# Distance to the site's neighbours, change in volume per atom and density of states near the Fermi level of point defects in crystals that contain cobalt

The table lists the distance to the site's neighbours, change in volume per atom and density of states near the Fermi level of 9 point defects in crystals that contain cobalt, calculated with PBE in Quantum ESPRESSO.

```
crystal	crystal structure	defect	mean distance to neighbours (Å)	change in volume (%)	DOS within 0.4 eV of the Fermi level (states/eV per atom)
Co2NiIr	P3m1	25% Li	2.601	0.1	1.1
Al2CoNi	P4/mmm	Zn-doped, cell of 32 atoms	2.561	1.2	0.5
CoNi2Si6	P-3m1	12.5% Cu	2.403	1.1	0.2
HfCo2Si2	I4/mmm	25% In	2.484	9.1	0.7
CoSe2	Pa-3	12.5% Te	2.556	3.6	0.6
Co3S4	Fd-3m	12.5% Te	2.510	4.7	0.6
TiAl6Co7	P4/mmm	8.33% Ge	2.470	0.3	0.6
TiCo3Ir3Mo	Pm	16.7% Ru	2.647	-0.3	0.9
Co2NiSi6	Immm	25% Cu	2.397	2.2	0.2
```

TiCo3Ir3Mo with 16.7% Ru has the largest distance to the site's neighbours in the table, at 2.647 Å, and Co2NiSi6 with 25% Cu the smallest, at 2.397 Å. Crystals with a higher density of states near the Fermi level mostly have a larger distance to the site's neighbours as well. One exception is HfCo2Si2 with 25% In compared with Zn-doped Al2CoNi. Its density of states near the Fermi level is higher (0.7 states/eV per atom against 0.5 states/eV per atom), while its distance to the site's neighbours is smaller (2.484 Å against 2.561 Å). The 3 crystals that contain silicon have a mean distance to the site's neighbours of 2.428 Å, the others 2.558 Å.